Here are effective hole mass, formation energy, density and volume per atom for 6 crystals that contain germanium. All values come from PBE+D3(BJ) calculations run in SIESTA 5.4.2.

```
crystal,structure,hole mass (mₑ),formation energy (eV/atom),density (g/cm³),volume per atom (Å³)
MgZnSiGeO6,R3,2.89,-2.17,4.962,9.58
Mg2SiGeO6,R3,2.26,-2.46,4.287,9.50
MgGeN2,R-3m,0.70,-0.62,5.354,9.69
LiAgGeS3,P2_1,1.74,-0.65,3.732,21.03
MgGeO2,P2_1/m,1.05,-1.83,3.906,13.70
Mg2GeH2O5,Imm2,5.69,-1.87,2.691,12.54
```

LiAgGeS3 comes out with the largest volume per atom, 21.03 Å³. The smallest volume per atom belongs to Mg2SiGeO6, at 9.50 Å³. Roughly speaking, formation energy follows volume per atom: a larger volume per atom mostly goes with a higher formation energy.

Not every pair follows it. For MgGeO2 the volume per atom is 13.70 Å³ and for MgGeN2 it is 9.69 Å³, but the formation energy of MgGeO2 (-1.83 eV/atom) is lower than that of MgGeN2 (-0.62 eV/atom). With volume per atom values of 9.50 Å³ and 9.69 Å³, Mg2SiGeO6 and MgGeN2 are almost level, yet their formation energies differ clearly (-2.46 eV/atom against -0.62 eV/atom).